## Calculated band gaps of crystals of space group C2/m

Calculations with rSCAN in GPAW 26.7.0 supply the band gaps of the 6 crystals of space group C2/m gathered in the following table. Structural relaxation preceded these calculations and was done with r2SCAN. As for the mean atomic mass, it follows from the formula and involves no calculation.

```
crystal    mean atomic mass (u)  band gap (eV)
IrTe2                     149.1            0.0
LiPSe2                     49.0            0.2
Sc3In2N5                   43.5            1.8
LaSc4InN6                  43.1            1.3
YSc4InN6                   39.0            1.2
NaN3                       16.3            4.4
```

In general, a higher mean atomic mass goes with a smaller band gap, though not in every case. Against this tendency, Sc3In2N5 has a higher mean atomic mass than YSc4InN6 (43.5 u against 39.0 u) but a larger band gap (1.8 eV against 1.2 eV). At the top of the range in band gap stands NaN3 with 4.4 eV, while IrTe2, with 0.0 eV, sits at the bottom.